### Calculated distance to the site's neighbours, change in volume per atom and maximum gap near the Fermi level of silicon-doped crystals

The table lists the distance to the site's neighbours, change in volume per atom and maximum gap near the Fermi level of 18 silicon-doped crystals, calculated with PBE in the unnamed code.

```
crystal      crystal structure                      defect  mean distance to neighbours (Å)  change in volume (%)  max. gap near the Fermi level (eV)
ZnSnP2                   P-4m2  Si-doped, cell of 32 atoms                            2.489                  0.34                                0.23
GaInAsP             I2_12_12_1  Si-doped, cell of 32 atoms                            2.510                 −0.24                                0.26
InAlN2                      Cm  Si-doped, cell of 36 atoms                            2.363                  4.68                                0.37
Ti4SN4O                     Cm  Si-doped, cell of 30 atoms                            2.235                 −9.04                                0.43
Ga6AsP5                     Cm  Si-doped, cell of 36 atoms                            2.388                 −0.65                                0.55
Sc3InN4                   C2/m  Si-doped, cell of 32 atoms                            2.081                 −2.59                                0.79
NaGe2N3                 Cmc2_1  Si-doped, cell of 36 atoms                            2.291                  4.10                                0.84
Al6GaAs2P5                 R3m  Si-doped, cell of 42 atoms                            2.435                  0.05                                0.89
AlB2P3                  Cmc2_1  Si-doped, cell of 72 atoms                            2.312                 −0.40                                0.92
GaP                   wurtzite  Si-doped, cell of 36 atoms                            2.387                  0.44                                1.11
Ge3C5                    P-43m  Si-doped, cell of 64 atoms                            1.896                 −0.46                                1.12
BAs                zinc blende  Si-doped, cell of 54 atoms                            2.291                  1.79                                1.13
BP                 zinc blende  Si-doped, cell of 54 atoms                            2.175                  1.82                                1.18
Cs2Tl2Cl3F3                R3m  Si-doped, cell of 30 atoms                            2.142                  3.50                                1.38
Al3Ga5N8                  P3m1  Si-doped, cell of 48 atoms                            1.791                 −0.01                                2.18
Zr2HfTiO8                   Pm  Si-doped, cell of 48 atoms                            2.035                  2.48                                2.25
Al2GaN3                     Cm  Si-doped, cell of 36 atoms                            1.793                  0.03                                3.14
MgAl2O4                   Imma  Si-doped, cell of 28 atoms                            1.862                  0.96                                3.88
```

At 3.88 eV, the maximum gap near the Fermi level of Si-doped MgAl2O4 is the largest in the table. That of Si-doped ZnSnP2, 0.23 eV, is the smallest. There is a general tendency for the maximum gap near the Fermi level to decrease as the distance to the site's neighbours increases. The tendency does not hold for Si-doped GaP and Si-doped Ti4SN4O. Although Si-doped GaP has the larger distance to the site's neighbours of the two (2.387 Å, 2.235 Å), its maximum gap near the Fermi level of 1.11 eV is larger than the 0.43 eV of Si-doped Ti4SN4O. Averaged over the 3 crystals that contain oxygen, the maximum gap near the Fermi level is 2.19 eV, against 1.07 eV for the rest.